# Net spin moment per atom outside the frozen 4f shells and band gap on the k-point mesh across crystals that contain antimony

The table below collects the net spin moment per atom outside the frozen 4f shells and band gap on the k-point mesh for 8 crystals that contain antimony, computed with r2SCAN in VASP. Just so it's clear where the structures come from, they had been relaxed with PBE+U beforehand, not with the method used for these values. Zero stands for any gap under 0.1 eV.

```
crystal       structure  net moment per atom, without frozen 4f (μB)  gap on the k-point mesh (eV)
Dy2Mn3Sb3O14       C2/m                                         0.64                          0.50
Sm2MnSbO7          Imma                                         0.36                          0.00
Tb2MnSbO7          Imma                                         0.36                          0.00
Dy2CrSbO7          Imma                                         0.27                          1.70
Pr2Mn3Sb3O14       C2/m                                         0.18                          0.76
Tm2Mn3Sb3O14       C2/m                                         0.18                          0.82
Sm2VSbO7           Imma                                         0.00                          0.00
Pr3Mn2Sb3O14       R-3m                                         0.00                          0.75
```

There is no obvious connection in this table between the net spin moment per atom outside the frozen 4f shells of a crystal and its band gap on the k-point mesh.